# Volume per atom and density of crystals that contain silicon

For 12 crystals that contain silicon we calculated the volume per atom and density with PBE in the unnamed code, and the results are gathered in the table below. Note on the columns: the mean atomic mass follows from the formula alone and does not depend on the calculations.

```
crystal   structure  mean atomic mass (u)  volume per atom (Å³)  density (g/cm³)
SiC            P4_3                  20.0                 11.88              2.8
Si3F4        P6/mmm                  22.9                 13.55              2.8
Ru3Si        P6_3/m                  82.8                 13.62             10.1
Mo3Si    Cu3Au type                  79.0                 15.00              8.7
Mo2Si      I4_1/amd                  73.3                 15.30              8.0
Si4Ge      P6_3/mmc                  37.0                 15.58              3.9
Si3As         Fm-3m                  39.8                 15.87              4.2
Zr3SiO        Pm-3m                  63.6                 16.98              6.2
GaSi         P4/mmm                  48.9                 17.79              4.6
Ta2Si2O      P6/mmm                  86.8                 18.54              7.8
SiBr      CsCl type                  54.0                 21.84              4.1
SiCl3        P6_3/m                  33.6                 40.57              1.4
```

The largest volume per atom in the table belongs to SiCl3 (40.57 Å³), and the smallest to SiC (11.88 Å³). No clear trend links the volume per atom to the mean atomic mass in the data shown here. A similar volume per atom does not guarantee a similar mean atomic mass, as Si3F4 and Ru3Si show. Their volume per atom values are 13.55 Å³ and 13.62 Å³, but their mean atomic mass values are 22.9 u and 82.8 u.